## Density of states near the Fermi level and work function of films that contain arsenic

Below you'll find density of states near the Fermi level and work function of 13 films that contain arsenic, as calculated with LDA in GPAW 26.7.0. All calculations start from structures already relaxed with PBEsol.

| crystal | crystal structure | film | DOS within 0.2 eV of the Fermi level (states/eV per atom) | work function (eV) |
|---|---|---|---|---|
| Y2Sc3As5(001) | – | 14 Å, Y at the surface | 0.138 | 4.227 |
| AlBAsN(010) | Cm | 3.9 Å | 0.432 | 4.333 |
| Ni3BiAs2(10-10) | – | 9 Å, Bi at the surface | 0.731 | 4.355 |
| BaRu2BiAs(101) | – | 8 Å, Bi at the surface | 0.983 | 4.393 |
| Sn9As2(001) | – | 9 Å, As at the surface | 0.624 | 4.418 |
| BaRu2As2(101) | – | 8 Å, As at the surface | 0.939 | 4.465 |
| ScAs(001) | – | 14 Å, Sc at the surface | 0.135 | 4.584 |
| In2AsP(11-20) | R-3m | 5.9 Å | 0.799 | 4.763 |
| TaSiAs(100) | P4/nmm | 7.0 Å | 0.630 | 4.778 |
| Ta2AsP(010) | Imm2 | 10.2 Å | 0.498 | 4.929 |
| W2Ge3As(101) | – | 12 Å, As at the surface | 0.326 | 4.964 |
| NiAs(10-10) | – | 9 Å, As at the surface | 0.675 | 5.106 |
| NiAs2(010) | Pnnm | 8.6 Å | 0.485 | 5.126 |

Density of states near the Fermi level and work function show no clear relation here.